### Calculated defect formation energy and density of states near the Fermi level of point defects in crystals that contain calcium

8 point defects in crystals that contain calcium are listed below with their defect formation energy and density of states near the Fermi level. All values were calculated with r2SCAN in GPAW 26.7.0.

```
crystal   crystal structure                                                       defect  defect formation energy (eV)  DOS within 0.4 eV of the Fermi level (states/eV per atom)
CaSi2                  R-3m                             C interstitial, cell of 25 atoms                           2.4                                                      0.150
SrCa3            Cu3Au type                             C interstitial, cell of 33 atoms                           0.4                                                      1.051
Ca2Ge2Sn             P4/mbm                          Sn-on-Ca antisite, cell of 30 atoms                           2.6                                                      0.381
Ba3Ca              P6_3/mmc                             C interstitial, cell of 25 atoms                           1.1                                                      1.548
CaCuP              P6_3/mmc                           Cu-on-P antisite, cell of 24 atoms                           3.5                                                      0.215
CaAl2           cubic Laves                          Al-on-Ca antisite, cell of 24 atoms                           0.8                                                      0.464
CaPdPb                P-62m  Ca-on-Pd antisite (next to 6 Ca and 3 Pb), cell of 27 atoms                           1.9                                                      0.424
CaAg                   Cmcm                                 Ag vacancy, cell of 23 atoms                           0.2                                                      0.547
```

Where the defect formation energy is higher, the density of states near the Fermi level is usually lower. The C interstitial in Ba3Ca has a higher defect formation energy than the Ag vacancy in CaAg (1.1 eV against 0.2 eV). Its density of states near the Fermi level is nevertheless higher: 1.548 states/eV per atom against 0.547 states/eV per atom. Of all entries, the Cu-on-P antisite in CaCuP shows the highest defect formation energy (3.5 eV) and the Ag vacancy in CaAg the lowest defect formation energy (0.2 eV). All defects are taken as neutral, with energies for atoms exchanged with the pure elements.